For 11 elemental crystals we computed the volume per atom and density at the r2SCAN level in VASP 6.6.1. The results are given in the following table.

\begin{tabular}{lrr}
\hline
crystal & volume per atom (Å³) & density (g/cm³) \\
\hline
Au (Cmme) & 17.97 & 18.2 \\
Cu (P6\_3/mmc) & 11.49 & 9.2 \\
Co (P-3m1) & 10.69 & 9.2 \\
Ga (bcc) & 18.30 & 6.3 \\
Si (Im-3m) & 24.99 & 1.9 \\
Cs (hcp) & 124.21 & 1.8 \\
Cs (Pm-3m) & 127.31 & 1.7 \\
Ca (P6\_3/mmc) & 43.31 & 1.5 \\
Na (Pm-3n) & 37.16 & 1.0 \\
N (P2\_13) & 24.58 & 0.9 \\
K (I4/mmm) & 76.59 & 0.8 \\
\hline
\end{tabular}

The largest volume per atom in the table belongs to Cs (Pm-3m) (127.31 Å³), and the smallest to Co (10.69 Å³). There is a tendency for a larger volume per atom to come with a lower density, with some exceptions. One exception is Cs (hcp) compared with N: Cs (hcp) has the larger volume per atom of the two (124.21 Å³ against 24.58 Å³), yet its density is higher (1.8 g/cm³ against 0.9 g/cm³). Why is Cs (hcp) denser than N when it has more volume per atom? Its atoms are heavier on average (132.91 u against 14.01 u), and that is enough to outweigh the extra volume. For Au the volume per atom is 17.97 Å³ and for Ga it is 18.30 Å³, which is nearly the same. The densities differ clearly, though, at 18.2 g/cm³ and 6.3 g/cm³.